Calculations with r2SCAN in VASP supply the mean nearest-neighbour distance and band gap of 18 crystals that contain sulfur, and the table collects the results. The mean atomic mass requires no calculation of the crystal at all, since it follows from the formula.

| crystal | structure | mean atomic mass (u) | mean nearest-neighbour distance (Å) | band gap (eV) |
|---|---|---|---|---|
| BaS | P6_3/mmc | 84.70 | 3.11 | 2.9 |
| AlInS3 | Cc | 47.60 | 2.27 | 2.2 |
| K2Sb4S7 | C2/c | 60.74 | 2.56 | 1.8 |
| ZnCd3S4 | P3m1 | 66.36 | 2.47 | 1.7 |
| Rb2Pt3Se2S2 | Cmmm | 108.69 | 2.69 | 1.4 |
| Hf2Sn2TeSe4S3 | P1 | 94.51 | 2.47 | 1.1 |
| Cd4Hg2Te4SeS | C2 | 122.69 | 2.72 | 0.5 |
| CdCu2SnS4 | I-4 | 60.81 | 2.35 | 0.3 |
| Cd3HgTeSeS2 | Amm2 | 101.06 | 2.61 | 0.2 |
| NiS2 | Pa-3 | 40.94 | 2.16 | 0.0 |
| Nb6PbS16 | Amm2 | 55.55 | 2.38 | 0.0 |
| Sn3SeS2 | P-3m1 | 83.20 | 2.93 | 0.0 |
| BeCuS2 | P-4m2 | 34.17 | 2.14 | 0.0 |
| Hg5Se4S | R3m | 135.09 | 2.65 | 0.0 |
| Sn4PbTe4S | I4/mmm | 122.45 | 3.09 | 0.0 |
| Ga2TeS2 | I4/mmm | 66.23 | 2.68 | 0.0 |
| Co2PdS4 | spinel | 50.36 | 2.26 | 0.0 |
| Al2TeS | R-3m | 53.41 | 2.71 | 0.0 |

Of all the crystals in the table, BaS has the largest mean nearest-neighbour distance, at 3.11 Å, whereas BeCuS2 has the smallest mean nearest-neighbour distance, at 2.14 Å. On the whole, the mean nearest-neighbour distance and the mean atomic mass rise together: where the mean nearest-neighbour distance is larger, the mean atomic mass is mostly higher too, with some exceptions. Compare Al2TeS with Hf2Sn2TeSe4S3: Al2TeS has the larger mean nearest-neighbour distance, 2.71 Å against 2.47 Å, while its mean atomic mass of 53.41 u is lower than the 94.51 u of Hf2Sn2TeSe4S3. Although Hg5Se4S and Ga2TeS2 hardly differ in mean nearest-neighbour distance (2.65 Å and 2.68 Å), they are clearly apart in mean atomic mass, the values being 135.09 u for Hg5Se4S and 66.23 u for Ga2TeS2.